# Calculated mean nearest-neighbour distance and maximum atomic spin moment of crystals of two elements

The table lists the mean nearest-neighbour distance and maximum atomic spin moment of 6 crystals of two elements, calculated with PBE+U in SIESTA 5.4.2. The mean atomic mass is derived from the composition and does not depend on the calculations.

| crystal | mean atomic mass (u) | mean nearest-neighbour distance (Å) | max. spin moment of an atom (μB) |
|---|---|---|---|
| NiO (R-3m) | 37.3 | 2.116 | 1.669 |
| CoF2 (rutile) | 32.3 | 2.035 | 2.755 |
| NiF2 (rutile) | 32.2 | 2.014 | 1.788 |
| MnF2 (rutile) | 31.0 | 2.112 | 4.704 |
| CrF2 (P2_1/c) | 30.0 | 2.025 | 3.789 |
| VF2 (rutile) | 29.6 | 2.121 | 2.790 |

The maximum atomic spin moment ranges from 1.669 μB for NiO to 4.704 μB for MnF2. In general, the maximum atomic spin moment is smaller where the mean atomic mass is higher. MnF2 does not follow this tendency: its mean atomic mass is higher than that of VF2 (31.0 u compared with 29.6 u), yet its maximum atomic spin moment is larger (4.704 μB compared with 2.790 μB).